Calculated defect formation energy, outward shift of the neighbours and maximum shift of a host atom of point defects in crystals that contain aluminium

This table gives calculated defect formation energy, outward shift of the neighbours and maximum shift of a host atom for 18 point defects in crystals that contain aluminium. The calculations used PET-MAD-S 1.6 and were run in UPET 0.3.1.

\begin{tabular}{lrrrrr}
\hline
crystal & crystal structure & defect & defect formation energy (eV) & mean outward shift of neighbours (Å) & max. shift of a host atom (Å) \\
\hline
Al3CuPt & P3m1 & Al-on-Cu antisite, cell of 30 atoms & 1.22 & 0.063 & 0.143 \\
AlGaIn2Sb4 & R3m & In-on-Ga antisite, cell of 32 atoms & -0.05 & 0.111 & 0.146 \\
Nb2AlC & P6\_3/mmc & Al-on-C antisite, cell of 32 atoms & 6.14 & 0.176 & 0.178 \\
ScAl2InN4 & R3m & N vacancy (next to 3 Al and 3 Sc), cell of 31 atoms & 4.50 & 0.013 & 0.026 \\
AlB2As2P & P3m1 & B-on-P antisite (site 1 of 2), cell of 48 atoms & 3.35 & -0.168 & 0.186 \\
Hf4AlN3 & P6\_3/mmc & N vacancy (site 2 of 2), cell of 47 atoms & 3.49 & -0.006 & 0.023 \\
Ti2AlC & P6\_3/mmc & Al-on-Ti antisite, cell of 32 atoms & 1.71 & 0.032 & 0.032 \\
AlGa5As6 & Cm & As-on-Ga antisite (site 3 of 5), cell of 24 atoms & 2.17 & 0.090 & 0.110 \\
Al4GaSb2As3 & Imm2 & Al vacancy (next to 2 As and 2 Sb), cell of 29 atoms & 3.04 & -0.232 & 0.487 \\
Ta2Nb2Al10CuAg & I4/mmm & Al-on-Nb antisite, cell of 32 atoms & 1.90 & 0.060 & 0.221 \\
HfNbAlC & P-3m1 & Al vacancy, cell of 31 atoms & 3.00 & -0.004 & 0.032 \\
ScAlN2 & C2/m & N vacancy, +1\% biaxial strain in the (11-20) plane, cell of 35 atoms & 4.46 & 0.017 & 0.035 \\
ScAl2 & cubic Laves & Al-on-Sc antisite, cell of 24 atoms & 2.65 & -0.008 & 0.066 \\
Al6CoNiCu2 & P3m1 & Al vacancy (next to 3 Cu and 3 Ni), cell of 29 atoms & 2.43 & -0.024 & 0.098 \\
Ti2TaAl5 & P4/mmm & Ta-on-Ti antisite (next to 12 Al), cell of 32 atoms & 0.69 & -0.005 & 0.053 \\
ThAlRh & P-62m & Th vacancy, cell of 26 atoms & 3.78 & 0.009 & 0.228 \\
Al2Cu & I4/mcm & Al-on-Cu antisite, cell of 24 atoms & 0.40 & 0.064 & 0.091 \\
SrAl2Si2 & P-3m1 & Al-on-Si antisite, cell of 30 atoms & 1.24 & 0.008 & 0.025 \\
\hline
\end{tabular}

Knowing the outward shift of the neighbours of a crystal in this table says little about its defect formation energy. The mean outward shift of the neighbours is -0.103 Å among the 3 crystals that contain arsenic and 0.034 Å among the others. The outward shift of the neighbours is largest for the Al-on-C antisite in Nb2AlC (0.176 Å) and smallest for the Al vacancy in Al4GaSb2As3 (-0.232 Å).

Defect energies refer to neutral defects, with atoms exchanged with the pure elements.